**Films with (110) faces that contain tin and their calculated work function and mean nearest-neighbour distance**

For 9 films with (110) faces that contain tin, I calculated the work function and mean nearest-neighbour distance with PBE, using VASP. The values are collected below.

\begin{tabular}{lrrrr}
\hline
crystal & crystal structure & film & work function (eV) & mean nearest-neighbour distance (Å) \\
\hline
SnSb(110) & P4/mmm & 8.7 Å & 3.969 & 2.9471 \\
SnS(110) & rock salt & 10.1 Å & 3.931 & 2.7776 \\
PtSn4(110) & Ccce & 8.5 Å & 4.140 & 2.7286 \\
Li2HfPd4Sn(110) & – & 9 Å, Hf at the surface & 4.070 & 2.6684 \\
Li2ZnPd4Sn(110) & – & 9 Å, Zn at the surface & 3.967 & 2.6244 \\
Ni3Sn4(110) & C2/m & 11.6 Å & 4.375 & 2.5718 \\
AlFe2Sn(110) & – & 8 Å, Sn at the surface & 4.192 & 2.5636 \\
ZnCuSn(110) & Fmmm & 4.5 Å & 4.503 & 2.5394 \\
Al3Ni5Sn2(110) & – & 10 Å, Sn at the surface & 4.168 & 2.4813 \\
\hline
\end{tabular}

There is a general tendency for the mean nearest-neighbour distance to be smaller in crystals whose work function is larger, with some departures. This does not hold for PtSn4(110) and Li2ZnPd4Sn(110). Although the work function of PtSn4(110) is larger (4.140 eV compared with 3.967 eV), its mean nearest-neighbour distance is larger (2.7286 Å compared with 2.6244 Å).